**Crystals that contain oxygen: elastic constant C12 and volume per atom**

Calculations with r2SCAN+D3(BJ)-ATM in the unnamed plane-wave code gave the elastic constant C12 and volume per atom of the 16 crystals that contain oxygen in this table.

```
crystal,structure,C12 (GPa),volume per atom (Å³)
LaTaGe2O8,I-4m2,61,12.6
LaTaSiGeO8,I-4m2,61,12.1
LiAuO,I4/mmm,90,13.2
SnO,P4/nmm,95,17.4
SnSiO4,F-43m,110,22.1
TiSiO4,F-43m,110,20.4
Ba2NbAlO6,P4/mmm,111,12.8
Ba2TaAlO6,P4/mmm,112,12.8
LaSc2BiO6,R3,128,13.4
Mg2SnO4,spinel,134,11.2
LaLuSc2O6,R3,141,12.9
Zn2SnO4,spinel,159,11.4
ZrSiO4,P-42_1m,178,10.1
SnSiO4,P-42_1m,183,9.8
SiGeO4,P-42_1m,201,8.5
IrO2,rutile,286,10.6
```

- Averaged over the 3 crystals that contain tantalum, the elastic constant C12 is 78 GPa, against 148 GPa for the others.
- Where the volume per atom is larger, the elastic constant C12 tends to be lower.
- LaSc2BiO6 and LaTaSiGeO8 go against it. Although the volume per atom of LaSc2BiO6 (13.4 Å³) is larger than that of LaTaSiGeO8 (12.1 Å³), its elastic constant C12 (128 GPa) is higher than the 61 GPa of LaTaSiGeO8.